This table holds calculated shear modulus, Debye temperature, Poisson's ratio and minimum optical phonon frequency for 9 crystals that contain barium. The calculations used PBEsol and were run in the unnamed code.

```
crystal     structure  shear modulus (GPa)  elastic Debye temperature (K)  Poisson's ratio  min. optical phonon at Γ (cm⁻¹)
BaCaTi2O6       Fm-3m                  115                            684             0.24                             −144
Ba2TiNbO6      P4/mmm                  109                            577             0.25                               98
BaSrHfTiO6       Pmmm                  105                            546             0.25                             −263
Ba2SbPO6        Fm-3m                   74                            469             0.29                              −76
BaNaZr2O6      P4/mmm                   70                            507             0.30                              −55
Ba2LiRuO6       Fm-3m                   50                            401             0.28                              112
Ba3In2O5F2     I4/mmm                   37                            316             0.33                               40
Ba3GaO          Pm-3m                   18                            192             0.29                               14
BaCuTe2        P4/nmm                   16                            173             0.32                               30
```

In this set, BaCaTi2O6 has the highest shear modulus and BaCuTe2 the lowest shear modulus, with values of 115 GPa and 16 GPa. The Debye temperature and the shear modulus tend to move together in this set: crystals with a higher Debye temperature usually have a higher shear modulus. An exception to this is BaNaZr2O6. Its Debye temperature (507 K) is higher than that of Ba2SbPO6 (469 K), yet its shear modulus (70 GPa) is lower than the 74 GPa of Ba2SbPO6.

Any negative frequency in this table is an imaginary frequency. Its presence means that the structure is not stable in its current form.